**Survey of crystals with the rutile structure that contain oxygen with respect to lattice parameter c, formation energy and band gap**

Listed below are 11 crystals with the rutile structure that contain oxygen together with their lattice parameter c, formation energy and band gap. Each value is the result of an LDA calculation performed in VASP.

```
crystal  c (Å)  formation energy (eV/atom)  band gap (eV)
PbO2      3.40                       −1.19           0.00
IrO2      3.15                       −1.20           0.00
RuO2      3.08                       −1.47           0.00
WO2       2.66                       −2.31           0.00
VO2       2.72                       −2.77           0.00
NbO2      2.87                       −2.96           0.00
SiO2      2.67                       −3.16           5.67
CeO2      3.60                       −3.62           2.17
ZrO2      3.23                       −3.80           3.58
HfO2      3.18                       −3.94           3.87
ThO2      3.72                       −4.06           4.04
```

The formation energy ranges from −4.06 eV/atom for ThO2 to −1.19 eV/atom for PbO2. Across the table, the band gap tends to decrease as the formation energy increases, though not in every case. The tendency does not hold for SiO2 and ZrO2: with −3.16 eV/atom the formation energy of SiO2 is higher than the −3.80 eV/atom of ZrO2, while the band gap of SiO2, 5.67 eV, is larger than that of ZrO2, 3.58 eV.